What this table holds is the net spin moment per atom and surface energy of 10 films with (010) faces. None of it is measured: every value comes from PBE calculations run in VASP.

| crystal | crystal structure | film | net moment per atom (μB) | surface energy (J/m²) |
|---|---|---|---|---|
| MnFeCo2(010) | Immm | 6.1 Å | 2.381 | 2.15 |
| FeCo(010) | P2_1/m | 10.0 Å | 2.231 | 2.30 |
| FeNi(010) | P4/mmm | 3.6 Å | 1.832 | 2.21 |
| MgMnS2(010) | Cm | 7.3 Å | 1.250 | 0.42 |
| CoNiF4(010) | Cmmm | 13.3 Å | 0.833 | 0.48 |
| BaMnCoGe2(010) | Fdd2 | 5.3 Å | 0.801 | 0.88 |
| LiCoF4(010) | P2_1/c | 9.6 Å | 0.667 | 0.31 |
| Ni2AgAu(010) | C2/m | 4.2 Å | 0.330 | 1.21 |
| TiRuO4(010) | Cmmm | 6.7 Å | 0.298 | 0.48 |
| TiTaO4(010) | Cmmm | 6.8 Å | 0.164 | 0.39 |

There is a tendency here: where the surface energy is higher, the net spin moment per atom is usually larger too. The tendency does not hold for every pair. Ni2AgAu(010) has the higher surface energy (1.21 J/m² against 0.42 J/m² for MgMnS2(010)), yet its net spin moment per atom of 0.330 μB is smaller than that of MgMnS2(010), at 1.250 μB. We see the same kind of exception again with TiRuO4(010) and LiCoF4(010). Here TiRuO4(010) has the higher surface energy, 0.48 J/m² against 0.31 J/m² for LiCoF4(010), so you might expect its net spin moment per atom to follow, but the net spin moment per atom of TiRuO4(010) is smaller, at 0.298 μB compared with 0.667 μB.